For 7 crystals of space group Pm-3, the lattice parameter a, density of states near the Fermi level and density were calculated with AM05 in VASP, and the results are collected in the table.

```
crystal   a (Å)  DOS within 0.2 eV of the Fermi level (states/eV per atom)  density (g/cm³)
RhIrW6   4.9374                                                      0.987            19.29
Ta6RhIr  5.1048                                                      0.456            17.24
Nb6GaPb  5.2285                                                      1.499             9.69
V6OsGe   4.7175                                                      0.822             8.99
V6RuGe   4.7083                                                      0.867             7.63
V6FeGe   4.6467                                                      0.923             7.19
V6SiGe   4.6773                                                      1.403             6.59
```

Among these crystals, the lattice parameter a is largest for Nb6GaPb and smallest for V6FeGe, at 5.2285 Å and 4.6467 Å respectively. The lattice parameter a generally follows the density. A higher density usually comes with a larger lattice parameter a, though not in every case. RhIrW6 and Nb6GaPb go against this tendency. The density of RhIrW6 is higher (19.29 g/cm³ against 9.69 g/cm³), while its lattice parameter a is smaller: 4.9374 Å against 5.2285 Å. Grouping the table shows a mean lattice parameter a of 4.6875 Å among the 4 crystals that contain vanadium and of 5.0902 Å among the remainder.